Below, the table shows the band gap, density, formation energy and volume per atom of 12 crystals that contain chlorine, as we calculate them with r2SCAN in VASP 6.6.1.

| crystal | structure | band gap (eV) | density (g/cm³) | formation energy (eV/atom) | volume per atom (Å³) |
|---|---|---|---|---|---|
| CuCl | zinc blende | 1.0 | 4.3 | -0.5483 | 19.226 |
| K2SeBr3Cl3 | R-3m | 2.3 | 3.1 | -1.1966 | 29.769 |
| Cs4Bi2AsCl3 | Cm | 0.2 | 3.8 | -1.2146 | 48.976 |
| La5Sn3Cl | P6_3/mcm | 0.0 | 6.4 | -1.2267 | 31.217 |
| NaSr2SiCl | P4mm | 0.0 | 2.0 | -0.8608 | 43.429 |
| CsLiCl2 | P4/nmm | 5.9 | 3.1 | -2.1700 | 28.383 |
| Ca2SnPCl3 | P4/mmm | 0.0 | 3.0 | -1.7113 | 27.017 |
| Cs2PbCl6 | Fm-3m | 1.7 | 3.9 | -1.5965 | 32.554 |
| AlCdS2Cl | P2/m | 1.8 | 3.5 | -0.9349 | 22.910 |
| Sc3C2Cl | P-3m1 | 0.8 | 3.6 | -1.2434 | 15.097 |
| AlCl3 | ReO3 type | 1.4 | 2.2 | -1.4476 | 25.052 |
| Cs3RbPt2Cl12 | P-4m2 | 2.2 | 4.0 | -1.4987 | 29.751 |

Sorting the crystals by formation energy does not bring the band gap into any clear order. The mean band gap is 2.5 eV for the 4 crystals that contain caesium, compared with 0.9 eV for the rest of the table. Whether all of these crystals can be made is a question these calculations do not answer, and some of them exist only on paper.